Using VASP 6.6.1 with r2SCAN, the density and minimum direct gap were calculated for 18 crystals that contain arsenic, and the results are collected in the table below.

| crystal | structure | density (g/cm³) | minimum direct gap (eV) |
|---|---|---|---|
| LuMgCuAs2 | P3m1 | 6.9 | 1.5 |
| GaBSbAs | R3m | 5.6 | 1.1 |
| B3SbAs2 | Imm2 | 5.6 | 1.6 |
| Ga3SbAs2 | Imm2 | 5.4 | 0.5 |
| Ga2InAs3 | P6_3mc | 5.4 | 0.3 |
| CdAg2HgAs2S6 | P1 | 5.3 | 1.7 |
| AlGaIn2As4 | P-4m2 | 5.1 | 0.7 |
| In4AsP3 | P-43m | 4.9 | 0.8 |
| In2BAsP2 | I-4m2 | 4.9 | 0.2 |
| B5As4P | R3m | 4.8 | 2.8 |
| Ga2InAsP2 | I-4m2 | 4.7 | 1.2 |
| B3AsN2 | I-4m2 | 4.6 | 1.4 |
| CaAs2O6 | P-31m | 4.6 | 4.7 |
| ZnBeSi2As4 | I-42m | 4.4 | 1.0 |
| AlGa2As2P | I-4m2 | 4.4 | 1.8 |
| Sc4InBAs6 | P3m1 | 4.2 | 0.2 |
| B8SbAsP6 | Amm2 | 3.9 | 1.3 |
| B3AsP2 | Cmc2_1 | 3.8 | 1.5 |

If the table is split, the 6 crystals that contain indium give a mean minimum direct gap of 0.6 eV, and the remaining crystals give 1.7 eV. No clear tendency links the density to the minimum direct gap in these results.

Calculations of this kind say nothing about whether all of these crystals can be made, and a few of them are known only on paper.